# Results for point defects in crystals that contain antimony: outward shift of the neighbours, maximum atomic spin moment and maximum shift of a host atom

We ran r2SCAN calculations in the unnamed plane-wave code for 7 point defects in crystals that contain antimony, and the table shows the resulting outward shift of the neighbours, maximum atomic spin moment and maximum shift of a host atom.

| crystal | crystal structure | defect | mean outward shift of neighbours (Å) | max. spin moment of an atom (μB) | max. shift of a host atom (Å) |
|---|---|---|---|---|---|
| In2Ni9Sb | P4/mmm | Ni vacancy (site 4 of 4), cell of 47 atoms | -0.01 | 0.415 | 0.1 |
| Ti2InPt2Sb | I-42d | Ti-on-Pt antisite, cell of 24 atoms | 0.03 | 1.305 | 0.1 |
| NiSbO3 | R3 | Sb-on-Ni antisite (site 1 of 2), cell of 40 atoms | 0.16 | 1.579 | 0.5 |
| TaRuSb | half-Heusler | Ru-on-Sb antisite, cell of 24 atoms | -0.06 | 0.564 | 0.1 |
| BaMn2Sb2 | I4/mmm | Ba vacancy, cell of 24 atoms | 0.03 | 4.130 | 0.1 |
| ScSbTe2Se | – | Te-on-Sb antisite, sheet, cell of 35 atoms | 0.19 | 0.202 | 0.6 |
| AlGaSbAs | R3m | As-on-Ga antisite, +0.8% biaxial strain in the (0001) plane, cell of 28 atoms | 0.13 | 0.000 | 0.3 |

There is a general trend in the table for the outward shift of the neighbours to be larger where the maximum shift of a host atom is larger. Of all entries, the Ru-on-Sb antisite in TaRuSb has the smallest outward shift of the neighbours and the Te-on-Sb antisite in ScSbTe2Se the largest, at -0.06 Å and 0.19 Å respectively.